For each of 14 crystals of space group C2/m that contain oxygen, the table gives the shear modulus, mean nearest-neighbour distance and Debye temperature as calculated with SevenNet-0 in SevenNet. These results say nothing about whether every crystal here can be made. Some are known only from calculations.

| crystal | shear modulus (GPa) | mean nearest-neighbour distance (Å) | elastic Debye temperature (K) |
|---|---|---|---|
| Bi4PIO4 | 28.83 | 2.465 | 220.60 |
| ScFeAu2O4 | 32.16 | 2.075 | 273.80 |
| LuFeAg2O4 | 32.22 | 2.087 | 288.65 |
| ThZr2O6 | 51.02 | 2.086 | 385.66 |
| Li4HgGeO4 | 37.51 | 1.945 | 390.23 |
| Sr2ZrRuO6 | 50.83 | 2.130 | 419.51 |
| Sr2ZrNbO6 | 56.56 | 2.163 | 448.22 |
| TiV2CrO8 | 36.47 | 1.793 | 452.90 |
| Mg2V2O7 | 34.26 | 1.808 | 474.26 |
| ZrHfGe2O8 | 68.68 | 1.942 | 476.93 |
| Sc2AlCu3O6 | 50.29 | 1.905 | 480.55 |
| GeO2 | 79.00 | 1.915 | 572.15 |
| Al4SnO8 | 76.61 | 1.838 | 642.50 |
| Mg5CuO6 | 87.57 | 2.069 | 725.19 |

The Debye temperature and the shear modulus tend to move together in this set: crystals with a higher Debye temperature usually have a higher shear modulus. Mg2V2O7 does not follow this: its Debye temperature is higher than that of ThZr2O6 (474.26 K against 385.66 K), yet its shear modulus is lower (34.26 GPa against 51.02 GPa). Comparing Sc2AlCu3O6 with Sr2ZrNbO6 gives another exception, since for Sc2AlCu3O6 a higher Debye temperature (480.55 K against 448.22 K) comes together with a shear modulus that is lower (50.29 GPa against 56.56 GPa).